Calculations with PBE+D3(BJ) in CP2K 2026.2 give the density of states near the Fermi level and mean nearest-neighbour distance of the 11 crystals of three elements listed here. The column for mean atomic mass is derived from the formula rather than from the calculations.

```
crystal,structure,DOS within 0.2 eV of the Fermi level (states/eV per atom),mean atomic mass (u),mean nearest-neighbour distance (Å)
Ga2PN,R3m,0.076,46,2.0785
AlBAs2,P-6m2,0.075,47,2.1950
In2BSb3,Imm2,0.081,101,2.4799
Bi4Te3O3,C2,0.120,127,2.4814
InCu2Ag,Pm,0.325,87,2.6605
La3AlC,Pm-3m,0.725,91,2.8012
Ag2AuSn3,Fmm2,0.355,128,2.8692
In3Ag2Au,Amm2,0.297,126,2.9119
Sr2ZnBi2,Ibam,0.098,132,3.0155
In2AgSn2,I4mm,0.454,115,3.1367
Ba3Sr2Bi3,P-4m2,0.589,152,3.5646
```

As a rule, the crystals with the higher density of states near the Fermi level are also those whose mean nearest-neighbour distance is larger. One counterexample is InCu2Ag, whose density of states near the Fermi level of 0.325 states/eV per atom is higher than that of Sr2ZnBi2 (0.098 states/eV per atom), although its mean nearest-neighbour distance, 2.6605 Å, is smaller than the 3.0155 Å of Sr2ZnBi2. La3AlC and In3Ag2Au also go against the trend. La3AlC has the higher density of states near the Fermi level of the two, 0.725 states/eV per atom against 0.297 states/eV per atom, and still its mean nearest-neighbour distance is smaller, with 2.8012 Å for La3AlC and 2.9119 Å for In3Ag2Au. Among these crystals, the density of states near the Fermi level is highest for La3AlC and lowest for AlBAs2, at 0.725 states/eV per atom and 0.075 states/eV per atom respectively.